For this entry we calculated the distance to the site's neighbours and change in volume per atom of 14 tin-doped crystals, using r2SCAN as implemented in the unnamed plane-wave code.

```
crystal    crystal structure                                                             defect  mean distance to neighbours (Å)  change in volume (%)
PbO2                    Pnma                                         Sn-doped, cell of 24 atoms                           2.1686                −1.607
NbN                NiAs type                                         Sn-doped, cell of 36 atoms                           2.3616                 1.513
Ga2AsP                    Cm  Sn-doped, +2% biaxial strain in the (010) plane, cell of 32 atoms                           2.6066                 1.175
W                        bcc                                         Sn-doped, cell of 54 atoms                           2.8140                 0.428
AlAs             zinc blende                                         Sn-doped, cell of 54 atoms                           2.6170                 0.710
Ga2In5As7                R3m                                         Sn-doped, cell of 42 atoms                           2.7102                 1.655
TiO2                P4_2/mnm                                         Sn-doped, cell of 24 atoms                           2.0446                 2.074
InP                rock salt                                         Sn-doped, cell of 54 atoms                           2.9616                 1.329
Pt                       fcc                                         Sn-doped, cell of 27 atoms                           2.7916                 0.878
Ta2GaC              P6_3/mmc                                         Sn-doped, cell of 32 atoms                           2.9942                 1.272
WSi2                  I4/mmm                                         Sn-doped, cell of 48 atoms                           2.7504                 2.023
La2ScInO6             P2_1/c                                         Sn-doped, cell of 40 atoms                           2.1639                 0.855
Al3Pt2                 P-3m1                                         Sn-doped, cell of 45 atoms                           2.8857                 1.044
Cu3AsS4                I-42m                                         Sn-doped, cell of 32 atoms                           2.4128                 1.550
```

As far as this table goes, the change in volume per atom and the distance to the site's neighbours are not related in any obvious way. Split the table in two: the 3 crystals that contain oxygen average 2.1257 Å in distance to the site's neighbours, and the rest average 2.7187 Å.